# Calculated mean nearest-neighbour distance, minimum direct gap and electron affinity of films with (010) faces

Listed below are the mean nearest-neighbour distance, minimum direct gap and electron affinity of 8 films with (010) faces. All values were obtained from calculations with PBEsol in the unnamed code.

```
crystal	crystal structure	film	mean nearest-neighbour distance (Å)	minimum direct gap (eV)	electron affinity (eV)
PbO2(010)	–	15 Å, O at the surface	2.13	0.267	7.2
AlGaInP3(010)	Imm2	5.9 Å	2.39	0.737	5.0
Sc5Al5In10Sb4N16(010)	–	8 Å, Sb at the surface	2.06	0.920	4.4
Nb2O5(010)	Pmmn	12.9 Å	1.86	2.290	4.6
Li2O(010)	Pnma	6.2 Å	1.86	2.577	1.2
ZrO2(010)	Pca2_1	5.1 Å	2.01	3.430	3.9
TiO2(010)	Pnma	5.6 Å	1.80	3.510	4.4
HfO2(010)	Pnma	4.9 Å	2.01	4.652	3.0
```

The mean nearest-neighbour distance ranges from 1.80 Å for TiO2(010) to 2.39 Å for AlGaInP3(010). Crystals with a larger minimum direct gap mostly have a smaller mean nearest-neighbour distance. ZrO2(010) and Nb2O5(010) run against this tendency. Although ZrO2(010) has the larger minimum direct gap (3.430 eV, compared with 2.290 eV for Nb2O5(010)), its mean nearest-neighbour distance of 2.01 Å is larger than the 1.86 Å of Nb2O5(010). HfO2(010) and Li2O(010) constitute a further counterexample. The larger minimum direct gap is obtained for HfO2(010), at 4.652 eV compared with 2.577 eV for Li2O(010). Nevertheless, the mean nearest-neighbour distance of HfO2(010) (2.01 Å) is larger than the 1.86 Å calculated for Li2O(010).